### Distance to the site's neighbours, maximum gap near the Fermi level and change in volume per atom across point defects in crystals that contain germanium

For 13 point defects in crystals that contain germanium, the distance to the site's neighbours, maximum gap near the Fermi level and change in volume per atom were calculated with PBEsol using Quantum ESPRESSO, and the results are collected below.

```
crystal     crystal structure                      defect  mean distance to neighbours (Å)  max. gap near the Fermi level (eV)  change in volume (%)
Si2GeO6                    C2                      25% Al                           1.7452                                4.25                  5.97
Si3GeO8                    C2  Sn-doped, cell of 24 atoms                           1.9291                                3.88                  3.75
In2Ge2O7                 C2/m  Sb-doped, cell of 33 atoms                           1.9330                                1.62                  2.47
SiGeO4                P-42_1m  Ga-doped, cell of 24 atoms                           1.9383                                3.17                  1.01
TiSi2GeO8                  Pm  Ga-doped, cell of 48 atoms                           1.9444                                1.52                  0.58
HfGe3O8                  Cmmm                     6.25% N                           1.9658                                1.06                  0.82
Si4GeC5                  P3m1  Al-doped, cell of 40 atoms                           1.9712                                1.13                  0.02
Si3Ge5Sn2                  C2                       20% C                           2.0733                                0.20                -11.99
Si5GeN8                   I-4   S-doped, cell of 28 atoms                           2.1975                                1.57                  4.72
SiGeN2O                    Cm   P-doped, cell of 30 atoms                           2.2148                                1.83                  2.63
Ge3N4                  P6_3/m   S-doped, cell of 28 atoms                           2.2508                                1.35                  5.54
K2Hg3Ge2S8                 C2                    12.5% Cl                           2.2780                                0.86                  0.69
CaGe2O5                   P-1                      10% Se                           2.3805                                1.81                  8.80
```

As a rule, the maximum gap near the Fermi level and the change in volume per atom go up together here, though not in every case. Ga-doped SiGeO4 and S-doped Ge3N4 go against this: Ga-doped SiGeO4 has a maximum gap near the Fermi level of 3.17 eV and S-doped Ge3N4 one of 1.35 eV, but the change in volume per atom is 1.01 % for Ga-doped SiGeO4 and 5.54 % for S-doped Ge3N4, so that of Ga-doped SiGeO4 is smaller.